The table below collects the densities of states near the Fermi level for 9 crystals of space group I4/mmm, computed with WC in SIESTA. For the structures, we used ones already relaxed with PBEsol, a separate method from the one used here. The mean atomic mass column isn't a calculated result, since it simply follows from the formula.

```
crystal,mean atomic mass (u),DOS within 0.2 eV of the Fermi level (states/eV per atom)
BaCrSb2,108.21,0.7
SrPd2Ge2,89.14,0.5
LaCo2As2,81.32,0.5
Hf2TiC2O,74.14,0.3
Zr2TaN3,67.57,0.3
ZrAl3,43.04,0.3
Co2NiSi6,38.34,0.2
Al2SeO2,32.99,0.1
Mg2Al5,26.22,0.4
```

- Broadly, crystals with a higher density of states near the Fermi level also have a higher mean atomic mass, though not every pair follows this.
- One exception is Mg2Al5 against Hf2TiC2O: Mg2Al5 has the higher density of states near the Fermi level (0.4 states/eV per atom against 0.3 states/eV per atom), yet its mean atomic mass is lower, 26.22 u against 74.14 u.
- Of all the crystals here, BaCrSb2 gives the highest density of states near the Fermi level, 0.7 states/eV per atom, and Al2SeO2 the lowest density of states near the Fermi level, 0.1 states/eV per atom.